The table below lists the calculated degree of spin polarisation near the Fermi level, net spin moment per atom and formation energy of 8 crystals that contain chromium, obtained with LDA in GPAW 26.7.0.

| crystal | structure | degree of spin polarisation (%) | net moment per atom (μB) | formation energy (eV/atom) |
|---|---|---|---|---|
| TaNbCrC3 | I4mm | 23.75 | 0.26 | -0.347 |
| MnCrGa2 | Heusler | 53.32 | 1.04 | 0.070 |
| CrPt5 | Cmmm | 38.61 | 0.37 | -0.141 |
| CrCu5 | Cmmm | 6.19 | 0.58 | 0.220 |
| HfTi2CrN4 | P2/m | 11.51 | 0.14 | -1.732 |
| TaNbCrC3 | P3m1 | 38.19 | 0.23 | -0.374 |
| TiCrPb2O6 | P4/mmm | 91.01 | 0.20 | -2.204 |
| Cr2AlBi | P2_1 | 30.93 | 0.47 | 0.497 |

- At one end of the range sits Cr2AlBi, with a formation energy of 0.497 eV/atom. At the other end is TiCrPb2O6, with -2.204 eV/atom.
- There is a general trend for the net spin moment per atom to be larger where the formation energy is higher.
- Cr2AlBi does not fit this tendency: its formation energy is higher than that of MnCrGa2 (0.497 eV/atom against 0.070 eV/atom), yet its net spin moment per atom is smaller (0.47 μB against 1.04 μB).